**A table of band gaps for crystals that contain gallium**

Calculated band gaps for 7 crystals that contain gallium. Method: HSE06@PBE. Code: GPAW. The crystal structures were relaxed beforehand, with PBEsol. The mean atomic mass comes straight from the formula. It is not an output of the calculations.

\begin{tabular}{lrrr}
\hline
crystal & structure & band gap (eV) & mean atomic mass (u) \\
\hline
AlGa2BN4 & Cm & 4.14 & 29 \\
Ga3AlN4 & I-42m & 3.64 & 37 \\
Y2Al3GaIn2O12 & R3 & 4.88 & 38 \\
Al5GaAg6O12 & P-31m & 2.73 & 43 \\
Al2GaSbP2 & I-4m2 & 1.61 & 51 \\
GaIn3P4 & Pmm2 & 1.56 & 67 \\
AlGa2Sb3 & Cm & 0.86 & 89 \\
\hline
\end{tabular}

A rough rule holds in this set. A larger band gap tends to come with a lower mean atomic mass. Treat it as a tendency only. The trend does not hold for every pair. Compare Y2Al3GaIn2O12 with AlGa2BN4. The band gap of Y2Al3GaIn2O12 is 4.88 eV, that of AlGa2BN4 is 4.14 eV. But the mean atomic mass of Y2Al3GaIn2O12 is higher, at 38 u against 29 u. Start with the extremes. Y2Al3GaIn2O12 has the largest band gap in the table, at 4.88 eV. AlGa2Sb3 has the smallest, at 0.86 eV.

A word of caution. These calculations do not show whether a crystal can be made. Some of the crystals here exist only on paper.